### Calculated mean nearest-neighbour distance and Young's modulus of crystals of space group Pmm2

For 12 crystals of space group Pmm2, the mean nearest-neighbour distance and Young's modulus were calculated with PET-MAD-S 1.6 using UPET and are given below.

| crystal | mean nearest-neighbour distance (Å) | Young's modulus (GPa) |
|---|---|---|
| TiWSi2 | 2.609 | 185 |
| AlGa3Sb3P | 2.566 | 86 |
| Zn2Cd2TeSe2S | 2.500 | 56 |
| AlGa3Bi3P | 2.629 | 73 |
| ZrWC2 | 2.230 | 350 |
| CdHgSeS | 2.589 | 38 |
| HfNbN2 | 2.257 | 470 |
| InAgAu2 | 2.895 | 43 |
| NbVN2 | 2.137 | 527 |
| AlBSbAs | 2.283 | 121 |
| HfNb3N4 | 2.214 | 432 |
| AlInSbAs | 2.585 | 67 |

The Young's modulus and the mean nearest-neighbour distance tend to run in opposite directions: a higher Young's modulus usually comes with a smaller mean nearest-neighbour distance. The tendency fails for TiWSi2 and Zn2Cd2TeSe2S. Although TiWSi2 has the higher Young's modulus, 185 GPa against 56 GPa, its mean nearest-neighbour distance of 2.609 Å is larger than the 2.500 Å of Zn2Cd2TeSe2S. Another case is AlGa3Bi3P, whose Young's modulus (73 GPa) is higher than that of CdHgSeS (38 GPa), while its mean nearest-neighbour distance (2.629 Å) is larger than that of CdHgSeS (2.589 Å). A mean Young's modulus of 476 GPa is found for the 3 crystals that contain niobium, against 113 GPa for the remaining ones.